## The formation energy and maximum atomic spin moment of crystals that contain zinc

For 10 crystals that contain zinc, we calculated the formation energy and maximum atomic spin moment with PBE, using VASP 6.6.1. The results are collected in the table below.

| crystal | structure | formation energy (eV/atom) | max. spin moment of an atom (μB) |
|---|---|---|---|
| Zn3Ni2Ge | Fd-3m | -0.225 | 0.00 |
| ZnNi2Sn6 | P4/mbm | -0.048 | 0.00 |
| V2Zn9Al3 | P-3m1 | -0.074 | 0.00 |
| Zn6NiIr5B3 | Cmcm | -0.263 | 0.00 |
| Zn6Ni7Ge2 | Fd-3m | -0.228 | 0.00 |
| Mg2ZnCuO4 | P4mm | -1.782 | 0.48 |
| VZnAl4 | P6_322 | -0.052 | 1.34 |
| CaZnFe | Pmc2_1 | 0.088 | 2.48 |
| Mn7Zn6Pt15 | P-3m1 | -0.276 | 3.83 |
| Mn3ZnCd2Te6 | P312 | -0.124 | 4.24 |

Comparing the maximum atomic spin moment with the formation energy, no clear trend emerges across these crystals.